### Elastic constant C44 and bulk modulus across a set of crystals of space group P-6m2

The table lists 14 crystals of space group P-6m2 together with their elastic constant C44 and bulk modulus, as calculated with MACE-MPA-0 in MACE.

| crystal | C44 (GPa) | bulk modulus (GPa) |
|---|---|---|
| BaCaO2 | 2.47 | 80.3 |
| GaInPt4 | 13.10 | 188.4 |
| SiSn | 18.63 | 57.4 |
| GaInCu2Pd2 | 19.40 | 125.6 |
| AlGaIn2O4 | 35.37 | 131.3 |
| Cr3Fe3Ge2 | 43.84 | 146.9 |
| Cr3Co3Ge2 | 46.27 | 171.1 |
| Co4WMo3 | 47.44 | 244.5 |
| RuMoCN | 49.79 | 287.9 |
| Mn4AlGaC2 | 78.20 | 123.3 |
| Ta2NbN3 | 120.30 | 402.9 |
| HfTiN2 | 126.31 | 261.4 |
| Zr2HfTaN4 | 128.15 | 276.6 |
| VW4C5 | 206.72 | 460.4 |

Where the bulk modulus is higher, the elastic constant C44 is usually higher too. A case that breaks the pattern is GaInPt4 next to Mn4AlGaC2. Its bulk modulus is higher, 188.4 GPa compared with 123.3 GPa, and still its elastic constant C44 is lower, 13.10 GPa compared with 78.20 GPa. Not every crystal in this list is known to be makeable, and calculations like these cannot tell us. Some exist only on paper.